Defect formation energy and gap between filled and empty levels in a set of tellurium vacancies in crystals that contain tellurium

Here we look at 10 tellurium vacancies in crystals that contain tellurium. Their defect formation energy and gap between filled and empty levels were calculated with PBEsol, using GPAW, and are given in the table.

| crystal | crystal structure | defect | defect formation energy (eV) | gap between filled and empty levels (eV) |
|---|---|---|---|---|
| TiRuTe | half-Heusler | Te vacancy, cell of 23 atoms | 5.37 | 0.13 |
| CaMg5Te6 | Cm | Te vacancy (site 2 of 6), cell of 23 atoms | 3.26 | 0.91 |
| Zn5Te2S3 | C2 | Te vacancy, cell of 39 atoms | 2.97 | 1.73 |
| ZnCdTeSe | P3m1 | Te vacancy, cell of 35 atoms | 2.96 | 1.03 |
| MnCd4Te5 | I-4 | Te vacancy (next to 4 Cd), cell of 29 atoms | 2.64 | 0.77 |
| SnPbTe2 | P4/nmm | Te vacancy (next to 5 Pb and 1 Sn), cell of 31 atoms | 1.92 | 0.00 |
| CdPbTeSe | R3m | Te vacancy, +3% biaxial strain in the (0001) plane, cell of 27 atoms | 1.76 | 0.02 |
| InBi2SbTe6 | – | Te vacancy (site 4 of 6), sheet, cell of 19 atoms | 1.75 | 0.00 |
| ScInSb2Te6 | – | Te vacancy (site 6 of 6), sheet, cell of 19 atoms | 1.21 | 0.00 |
| Ge2BiSbTe5 | Cm | Te vacancy (site 2 of 5), cell of 35 atoms | 1.14 | 0.00 |

Of all the crystals in the table, the Te vacancy in TiRuTe has the highest defect formation energy (5.37 eV) and the Te vacancy in Ge2BiSbTe5 the lowest (1.14 eV). Crystals with a larger gap between filled and empty levels mostly also have a higher defect formation energy. The Te vacancy in ZnCdTeSe and the Te vacancy in TiRuTe depart from this pattern. The gap between filled and empty levels is larger for the Te vacancy in ZnCdTeSe (1.03 eV) than for the Te vacancy in TiRuTe (0.13 eV), yet the defect formation energy of the Te vacancy in ZnCdTeSe, at 2.96 eV, is lower than the 5.37 eV found for the Te vacancy in TiRuTe. The defects are neutral, and their energies refer to atoms exchanged with the pure elements.